The table lists the formation energy, maximum atomic spin moment and volume per atom of 14 crystals of three elements, calculated with PBE in VASP. Unlike the other columns, the mean atomic mass follows from the formula alone.

| crystal | structure | formation energy (eV/atom) | mean atomic mass (u) | max. spin moment of an atom (μB) | volume per atom (Å³) |
|---|---|---|---|---|---|
| TiCrO4 | Cmmm | -2.440 | 27.31 | 2.06 | 10.2 |
| NaCrS2 | R-3m | -0.951 | 34.78 | 2.93 | 18.1 |
| CaNi3Si7 | R-3c | -0.344 | 37.52 | 0.00 | 13.9 |
| Al2FeCu3 | Pnma | -0.142 | 50.07 | 1.97 | 12.8 |
| MnRuP | Pnma | -0.482 | 62.33 | 3.23 | 13.3 |
| Nb6Co16Ge7 | Fm-3m | -0.296 | 69.27 | 0.05 | 12.7 |
| CoPd4C | P2_1/c | 0.175 | 82.77 | 1.30 | 13.4 |
| Ta3Fe5B2 | P4/mbm | -0.445 | 84.37 | 0.34 | 11.4 |
| CoWB | Pnma | -0.437 | 84.53 | 0.00 | 10.3 |
| CoNi2Pt | Pmmm | -0.039 | 92.85 | 1.85 | 12.2 |
| V3ZnAu2 | I-42d | 0.148 | 102.02 | 1.61 | 16.7 |
| LaIn4Co | Cmcm | -0.318 | 109.52 | 0.00 | 23.4 |
| Ca6NiAu7 | R-3 | -0.699 | 119.85 | 0.00 | 23.0 |
| K4Mn2Pt7 | C2/m | -0.009 | 125.53 | 3.28 | 21.9 |

Sorting by maximum atomic spin moment does not produce any recognizable order in the mean atomic mass. The maximum atomic spin moment is almost equal for MnRuP and K4Mn2Pt7, at 3.23 μB and 3.28 μB. Their mean atomic mass differs clearly, with 62.33 u against 125.53 u.